### Calculated band gaps for crystals of space group I-4m2 that contain oxygen

For 10 crystals of space group I-4m2 that contain oxygen I have put together the band gaps below. None of these numbers are measured. They come from RPBE calculations run in GPAW 26.7.0. Before these calculations, the structures were relaxed with PBEsol, which is a different method from the one used for the values here. The mean atomic mass column did not need any calculation, since it comes straight from the chemical formula.

| crystal | mean atomic mass (u) | band gap (eV) |
|---|---|---|
| ZrNbSi2O8 | 31 | 0.000 |
| NaLu2AgO4 | 68 | 0.532 |
| ZrSi2GeO8 | 29 | 1.614 |
| ZrTiSi2O8 | 27 | 2.668 |
| YNbSi2O8 | 30 | 2.797 |
| LuNbSi2O8 | 38 | 2.898 |
| ScNbSi2O8 | 27 | 3.014 |
| NbAlSi2O8 | 25 | 3.228 |
| NaLiLu2O4 | 55 | 4.199 |
| ZrHfSi2O8 | 38 | 4.881 |

In this table the mean atomic mass and the band gap show no clear relation to each other. The band gap ranges from 0.000 eV for ZrNbSi2O8 up to 4.881 eV for ZrHfSi2O8.